**Worked example: effective hole mass and effective electron mass of crystals that contain zinc**

In this example, 7 crystals that contain zinc are compared. Their effective hole mass and effective electron mass were calculated with r2SCAN+rVV10, using VASP 6.6.1. Before these calculations, the crystal structures had been relaxed with PBE+D3(BJ). No calculation is needed for the mean atomic mass, since it follows from the formula of each crystal.

```
crystal    structure  hole mass (mₑ)  mean atomic mass (u)  electron mass (mₑ)
ZnSiN2           R3m            0.65                    30                0.24
ZnSnS2            Cm            0.34                    62                0.27
ZnSn5O6           Cm            0.69                    63                0.31
ZnSnO2        P4/nmm            0.63                    54                0.37
ZnSnO2        P2_1/m            1.29                    54                0.38
Zn2SO4          P2/c            0.69                    32                0.39
HfZnAl2O6      P-3m1            1.70                    39                1.56
```

The smallest effective electron mass in this set, 0.24 mₑ, belongs to ZnSiN2, and the largest effective electron mass, 1.56 mₑ, belongs to HfZnAl2O6. In general, the effective hole mass tends to be larger where the effective electron mass is larger. This is a tendency, not a strict rule. The trend does not hold everywhere. Compared with ZnSiN2, ZnSnS2 has a larger effective electron mass (0.27 mₑ against 0.24 mₑ), but its effective hole mass is smaller (0.34 mₑ against 0.65 mₑ).